The table below lists maximum gap near the Fermi level, defect formation energy and outward shift of the neighbours for 9 zinc vacancies. All values were calculated at the r2SCAN level with the unnamed plane-wave code.

```
crystal     crystal structure                                      defect  max. gap near the Fermi level (eV)  defect formation energy (eV)  mean outward shift of neighbours (Å)
ZnGeO3                    R-3                Zn vacancy, cell of 39 atoms                               3.317                           6.7                                  0.06
MgZnO2                   R-3m                Zn vacancy, cell of 31 atoms                               3.152                           5.4                                  0.11
Mg2ZnCdO4                  Cm  Zn vacancy (site 1 of 2), cell of 31 atoms                               1.952                           5.2                                  0.12
Zn2BiSbO6                 R-3                Zn vacancy, cell of 39 atoms                               2.705                           4.9                                  0.18
KLaZnH6                  P3m1                Zn vacancy, cell of 53 atoms                               2.049                           3.9                                  0.23
Zn5CdTeSe5                 Cm  Zn vacancy (site 3 of 5), cell of 35 atoms                               1.644                           3.5                                 -0.08
Zn3CdAs8                 C222  Zn vacancy (site 2 of 2), cell of 23 atoms                               0.735                           2.2                                  0.07
ZnSe                      R3m  Zn vacancy (site 2 of 4), cell of 31 atoms                               1.867                           2.0                                 -0.08
ZnGeSb2                 I-42d                Zn vacancy, cell of 31 atoms                               0.227                           1.5                                 -0.27
```

The maximum gap near the Fermi level and the defect formation energy broadly rise together: a larger maximum gap near the Fermi level usually comes with a higher defect formation energy. A counterexample is the Zn vacancy in Zn2BiSbO6 against the Zn vacancy in Mg2ZnCdO4: its maximum gap near the Fermi level is larger (2.705 eV against 1.952 eV), but its defect formation energy of 4.9 eV is lower than the 5.2 eV of the Zn vacancy in Mg2ZnCdO4. The 4 crystals that contain oxygen have a mean defect formation energy of 5.6 eV. For the others the mean is 2.6 eV. The defects are neutral. Their energies refer to atoms exchanged with the pure elements.